**Calculated maximum shift of a host atom, defect formation energy and outward shift of the neighbours of selenium vacancies in crystals that contain sulfur**

For 6 selenium vacancies in crystals that contain sulfur, the maximum shift of a host atom, defect formation energy and outward shift of the neighbours were calculated with LDA using SIESTA 5.4.2, and the results are collected in the table below.

```
crystal    crystal structure                                                                   defect  max. shift of a host atom (Å)  defect formation energy (eV)  mean outward shift of neighbours (Å)
In4Se3S                 P3m1                               Se vacancy (site 1 of 3), cell of 31 atoms                          0.296                           2.2                                 -0.29
Mo2TeSeS2               P3m1                                             Se vacancy, cell of 23 atoms                          0.100                           3.2                                 -0.08
MoSeS                  P-6m2                                             Se vacancy, cell of 23 atoms                          0.074                           3.0                                 -0.06
Mo2SeS3                 P3m1                                             Se vacancy, cell of 23 atoms                          0.062                           2.7                                 -0.05
Sn2TeSeS2               P3m1                                             Se vacancy, cell of 23 atoms                          0.477                           1.5                                  0.00
Hg2SeS                  P3m1  Se vacancy, −0.75% biaxial strain in the (0001) plane, cell of 35 atoms                          0.693                           3.1                                  0.56
```

There is no obvious connection between the maximum shift of a host atom and the defect formation energy of these crystals. For the 3 entries that contain molybdenum, the mean defect formation energy comes to 3.0 eV. For all other entries it is 2.3 eV. Of the crystals listed, the Se vacancy in Mo2TeSeS2 has the highest defect formation energy (3.2 eV) and the Se vacancy in Sn2TeSeS2 the lowest (1.5 eV).

Each defect is neutral, and its energy assumes that atoms are exchanged with the pure elements.